Band gap and formation energy for a set of crystals of space group Pmn2_1

For 16 crystals of space group Pmn2_1, the band gap and formation energy were calculated with LDA, using CP2K 2026.2, and the results are collected in the following table. The column of mean atomic masses was derived from the formulas, not from the calculations.

| crystal | band gap (eV) | formation energy (eV/atom) | mean atomic mass (u) |
|---|---|---|---|
| Cd2TeS | 0.267 | -0.50 | 96.12 |
| ZnNiAs2Te2 | 0.000 | -0.02 | 88.19 |
| Ga2SbAs | 0.000 | -0.22 | 84.03 |
| YVAs4 | 0.000 | -0.62 | 73.26 |
| In2NCl | 0.922 | -0.36 | 69.77 |
| LaIn2BiO6 | 2.749 | -2.13 | 67.35 |
| GaInS2 | 1.227 | -0.67 | 62.17 |
| Mg2TeS | 1.514 | -1.09 | 52.07 |
| Ga2NCl | 1.728 | -0.57 | 47.23 |
| ScInN2 | 1.629 | -1.10 | 46.95 |
| GaAlP2 | 1.448 | -0.53 | 39.66 |
| SiGeO4 | 3.285 | -2.50 | 27.45 |
| Al2NCl | 0.819 | -1.07 | 25.86 |
| GaHO2 | 3.551 | -1.90 | 25.68 |
| ZnSiB2C | 0.000 | 0.46 | 25.42 |
| Ca3MgOF6 | 4.672 | -3.83 | 24.96 |

The series Al2NCl 0.819 eV, Ga2NCl 1.728 eV, In2NCl 0.922 eV may be considered. A single element is replaced by the next one down its group each time, yet no steady trend in band gap is found. Crystals with a higher formation energy are generally found to have a smaller band gap, although the trend is not followed in every case. If In2NCl is compared with YVAs4, the tendency is seen to be reversed. The formation energy of In2NCl (-0.36 eV/atom) is higher than that of YVAs4 (-0.62 eV/atom), whereas its band gap (0.922 eV) is larger than that of YVAs4 (0.000 eV). The same is observed for Ga2NCl relative to Al2NCl: with -0.57 eV/atom against -1.07 eV/atom, the formation energy of Ga2NCl is higher, and yet its band gap is larger, at 1.728 eV compared with 0.819 eV.

Band gaps calculated with LDA are usually smaller than measured ones.